## Calculated density of states near the Fermi level and lattice parameter a for crystals of space group R3m that contain nitrogen

This table collects calculated density of states near the Fermi level and lattice parameter a for 11 crystals of space group R3m that contain nitrogen. The calculations used PBE+D3(BJ) and were carried out in CP2K 2026.2. The mean atomic mass is not a calculated result but follows directly from the formula.

```
crystal  DOS within 0.2 eV of the Fermi level (states/eV per atom)  mean atomic mass (u)  a (Å)
AlBSbN                                                         0.1                 43.39   3.41
InBAsN                                                         0.0                 53.64   3.47
Ga2PN                                                          0.1                 46.11   3.53
Cu2HN                                                          0.2                 35.53   3.59
Ga2AsN                                                         0.1                 57.09   3.60
InBSbN                                                         0.1                 65.35   3.65
SnPbNCl                                                        0.2                 93.84   3.69
GaInAsN                                                        0.1                 68.37   3.78
Hg2NF                                                          0.3                108.55   3.81
In2PN                                                          0.1                 68.66   3.85
Ag2HN                                                          0.2                 57.69   4.07
```

There is a positive tendency: where the mean atomic mass is higher, the lattice parameter a is usually larger. One exception is SnPbNCl compared with Ag2HN. Its mean atomic mass of 93.84 u exceeds the 57.69 u of Ag2HN, while its lattice parameter a of 3.69 Å is smaller than the 4.07 Å of Ag2HN.

At 4.07 Å, the lattice parameter a of Ag2HN is the largest in the set. The lattice parameter a of AlBSbN, 3.41 Å, is the smallest. Averaged over the 3 crystals that contain boron, the lattice parameter a is 3.51 Å. For the rest of the table the mean is 3.74 Å.